Results for crystals of three elements: Debye temperature, bulk modulus, maximum zone-centre phonon frequency without LO shift and longitudinal speed of sound

For 18 crystals of three elements, I calculated the Debye temperature, bulk modulus, maximum zone-centre phonon frequency without LO shift and longitudinal speed of sound with SevenNet-0 as implemented in SevenNet 0.13.0. The results are collected in the following table.

| crystal | structure | elastic Debye temperature (K) | bulk modulus (GPa) | max. phonon at Γ, no LO shift (cm⁻¹) | longitudinal speed of sound (km/s) |
|---|---|---|---|---|---|
| Zr2GeO6 | C222 | 281.1 | 77 | 943 | 5.913 |
| GaSbO4 | P3_121 | 227.2 | 25 | 803 | 3.120 |
| LuTaO4 | Pc | 354.6 | 130 | 785 | 4.673 |
| VSbO4 | I-4m2 | 435.9 | 137 | 652 | 6.301 |
| Hf2TiC3 | P-3m1 | 541.6 | 247 | 645 | 6.521 |
| LiInO | C2/m | 230.6 | 52 | 609 | 3.953 |
| GaIn7N8 | Pmm2 | 373.4 | 118 | 557 | 5.343 |
| LiCuSi | P-62m | 349.3 | 82 | 413 | 5.407 |
| Sr2NF | R-3m | 300.6 | 56 | 381 | 4.512 |
| NiPt3Si4 | P2_1/m | 238.8 | 161 | 366 | 4.357 |
| Ni2SiGe | Pmn2_1 | 303.2 | 148 | 339 | 5.206 |
| Co3Ni3Pd | R3m | 380.4 | 216 | 289 | 5.673 |
| NiCu2Ag | P4mm | 257.2 | 138 | 243 | 4.378 |
| Mn2FeIr | Heusler | 276.1 | 196 | 206 | 4.695 |
| Co2PdPt | C2/m | 321.3 | 184 | 204 | 4.609 |
| CaCu2Sn2 | C2/m | 181.8 | 58 | 195 | 3.525 |
| In2SbP | P4/mmm | 231.6 | 62 | 151 | 3.897 |
| SnPb6Te7 | R-3 | 169.8 | 38 | 98 | 2.965 |

The Debye temperature and the bulk modulus mostly rise together in this table: a higher Debye temperature usually goes with a higher bulk modulus. This does not hold for GaIn7N8 and Mn2FeIr. Although the Debye temperature of GaIn7N8 is higher (373.4 K compared with 276.1 K), its bulk modulus of 118 GPa is lower than the 196 GPa of Mn2FeIr. Likewise, LiCuSi does not follow the trend when compared with NiPt3Si4. With a Debye temperature of 349.3 K, LiCuSi exceeds the 238.8 K of NiPt3Si4, while its bulk modulus (82 GPa) is lower than the 161 GPa found for NiPt3Si4.